### Results for crystals of space group R3: degree of spin polarisation near the Fermi level, density of states near the Fermi level and volume per atom

For 9 crystals of space group R3, the degree of spin polarisation near the Fermi level, density of states near the Fermi level and volume per atom were calculated with PBEsol, using SIESTA 5.4.2. The results are collected in the following table.

```
crystal    degree of spin polarisation (%)  DOS within 0.2 eV of the Fermi level (states/eV per atom)  volume per atom (Å³)
InCo4Ge3                             52.14                                                       0.78                12.948
GaCo4Ge3                             49.75                                                       0.75                12.063
ZnCo4Ge3                             47.48                                                       0.68                12.021
AlCo4Ge3                             50.82                                                       0.73                11.965
ScAl2RuO6                            99.51                                                       0.54                 9.787
Al2RuBiO6                            94.11                                                       0.44                10.520
TiFe3O6                              97.20                                                       0.54                 9.678
LaFe2SbO6                            99.68                                                       0.40                11.408
Fe2RuBiO6                            87.63                                                       0.51                11.372
```

The density of states near the Fermi level and the degree of spin polarisation near the Fermi level largely ran against each other: a higher density of states near the Fermi level usually came with a lower degree of spin polarisation near the Fermi level. This did not hold for InCo4Ge3 and ZnCo4Ge3. The density of states near the Fermi level of InCo4Ge3 was higher (0.78 states/eV per atom against 0.68 states/eV per atom), while its degree of spin polarisation near the Fermi level was higher (52.14 % against 47.48 %). The tendency was likewise broken by ScAl2RuO6 when set beside Al2RuBiO6. Its density of states near the Fermi level was higher, 0.54 states/eV per atom as opposed to 0.44 states/eV per atom for Al2RuBiO6, while its degree of spin polarisation near the Fermi level was higher, 99.51 % as opposed to 94.11 %. Averaged over the 4 crystals that contain germanium, the density of states near the Fermi level came to 0.73 states/eV per atom, against 0.49 states/eV per atom for the remaining crystals. The density of states near the Fermi level increased step by step along the series AlCo4Ge3 0.73 states/eV per atom, GaCo4Ge3 0.75 states/eV per atom, InCo4Ge3 0.78 states/eV per atom, in which one element moved down its group and nothing else changed. Among the crystals of the table, InCo4Ge3 had the highest density of states near the Fermi level, at 0.78 states/eV per atom, and LaFe2SbO6 the lowest, at 0.40 states/eV per atom.